## Table of distance to the site's neighbours, maximum gap near the Fermi level and change in volume per atom for point defects in crystals that contain tantalum

All 15 point defects in crystals that contain tantalum in the table were run through the unnamed plane-wave code with PBEsol to obtain their distance to the site's neighbours, maximum gap near the Fermi level and change in volume per atom.

```json
[
  {"crystal": "Li2TaNbO6", "crystal structure": "R3", "defect": "Zr-doped, cell of 40 atoms", "mean distance to neighbours (Å)": 2.08, "max. gap near the Fermi level (eV)": 3.5, "change in volume (%)": 1.214},
  {"crystal": "Ta3NbN4O4", "crystal structure": "Cm", "defect": "Ti-doped, cell of 48 atoms", "mean distance to neighbours (Å)": 2.02, "max. gap near the Fermi level (eV)": 1.9, "change in volume (%)": -0.493},
  {"crystal": "Ta2O5", "crystal structure": "Cmmm", "defect": "2% Se", "mean distance to neighbours (Å)": 2.56, "max. gap near the Fermi level (eV)": 1.4, "change in volume (%)": 0.016},
  {"crystal": "TaAlO4", "crystal structure": "Pbcn", "defect": "W-doped, cell of 48 atoms", "mean distance to neighbours (Å)": 1.98, "max. gap near the Fermi level (eV)": 2.8, "change in volume (%)": -0.204},
  {"crystal": "CaTa4O11", "crystal structure": "P6_322", "defect": "Nb-doped, cell of 32 atoms", "mean distance to neighbours (Å)": 1.99, "max. gap near the Fermi level (eV)": 3.4, "change in volume (%)": -0.001},
  {"crystal": "Li5TaO5", "crystal structure": "C2/m", "defect": "Hf-doped, cell of 66 atoms", "mean distance to neighbours (Å)": 2.06, "max. gap near the Fermi level (eV)": 3.8, "change in volume (%)": 0.768},
  {"crystal": "KLiTaNbO6", "crystal structure": "R3", "defect": "Ba-doped, cell of 40 atoms", "mean distance to neighbours (Å)": 2.80, "max. gap near the Fermi level (eV)": 2.2, "change in volume (%)": 1.379},
  {"crystal": "MgTa2O6", "crystal structure": "P4_2/mnm", "defect": "S-doped, cell of 36 atoms", "mean distance to neighbours (Å)": 2.33, "max. gap near the Fermi level (eV)": 2.0, "change in volume (%)": 3.150},
  {"crystal": "Ta3VO10", "crystal structure": "Pm", "defect": "5% N", "mean distance to neighbours (Å)": 1.98, "max. gap near the Fermi level (eV)": 0.6, "change in volume (%)": 0.374},
  {"crystal": "Mg2TaN3", "crystal structure": "C2/m", "defect": "Sn-doped, cell of 36 atoms", "mean distance to neighbours (Å)": 2.18, "max. gap near the Fermi level (eV)": 1.4, "change in volume (%)": 1.065},
  {"crystal": "TaNbO5", "crystal structure": "P1", "defect": "Ti-doped, cell of 42 atoms", "mean distance to neighbours (Å)": 1.91, "max. gap near the Fermi level (eV)": 2.7, "change in volume (%)": -0.523},
  {"crystal": "K3TaO8", "crystal structure": "I-42m", "defect": "Hf-doped, cell of 48 atoms", "mean distance to neighbours (Å)": 2.11, "max. gap near the Fermi level (eV)": 3.2, "change in volume (%)": 0.910},
  {"crystal": "Ca2Ta2O7", "crystal structure": "Fd-3m", "defect": "Se-doped, cell of 44 atoms", "mean distance to neighbours (Å)": 2.42, "max. gap near the Fermi level (eV)": 1.7, "change in volume (%)": 3.417},
  {"crystal": "YTaO4", "crystal structure": "P2/c", "defect": "12.5% Se", "mean distance to neighbours (Å)": 2.49, "max. gap near the Fermi level (eV)": 2.9, "change in volume (%)": 17.394},
  {"crystal": "TaCu3Se4", "crystal structure": "P-43m", "defect": "Sb-doped, cell of 32 atoms", "mean distance to neighbours (Å)": 2.60, "max. gap near the Fermi level (eV)": 1.3, "change in volume (%)": 0.716}
]
```

Set side by side, distance to the site's neighbours and change in volume per atom mostly move in the same direction, a larger distance to the site's neighbours going with a larger change in volume per atom. An exception is Ta2O5 with 2% Se against Zr-doped Li2TaNbO6. Its distance to the site's neighbours is larger (2.56 Å against 2.08 Å), yet its change in volume per atom is smaller (0.016 % against 1.214 %).

One more exception: Sb-doped TaCu3Se4 has a larger distance to the site's neighbours than S-doped MgTa2O6 (2.60 Å against 2.33 Å), and yet its change in volume per atom of 0.716 % is smaller than S-doped MgTa2O6's 3.150 %. Looking down the change in volume per atom column, the values run from -0.523 % for Ti-doped TaNbO5 to 17.394 % for YTaO4 with 12.5% Se.